Listed below are 8 crystals that contain iron together with their Fermi velocity, net spin moment per atom and degree of spin polarisation near the Fermi level. Each value is the result of an optB88-vdW calculation performed in SIESTA 5.4.2. The atomic positions and cell parameters were fixed at the result of a preceding relaxation with PBE.

```
crystal	mean Fermi velocity (×10⁵ m/s)	net moment per atom (μB)	degree of spin polarisation (%)
Li3Fe (Cu3Au type)	1.85	0.600	72
FeIr3 (Cu3Au type)	3.22	0.763	32
BeFeNi2 (P4/mmm)	4.20	0.783	24
FePd3 (Cu3Au type)	3.07	1.040	48
FePt3 (Cu3Au type)	3.08	1.053	35
FeNi3 (Cu3Au type)	3.23	1.187	60
FeRu (Cmmm)	3.65	1.625	3
MnFeNi2 (Pmmm)	3.02	1.847	45
```

No crystal in the table exceeds the Fermi velocity of BeFeNi2, which is 4.20 ×10⁵ m/s, and none falls below that of Li3Fe, which is 1.85 ×10⁵ m/s. In general, the Fermi velocity is lower where the degree of spin polarisation near the Fermi level is higher, with some exceptions. Not every pair follows the trend, however. FeNi3 has a higher degree of spin polarisation near the Fermi level than FePt3, with 60 % compared with 35 %, but its Fermi velocity of 3.23 ×10⁵ m/s is higher than the 3.08 ×10⁵ m/s of FePt3.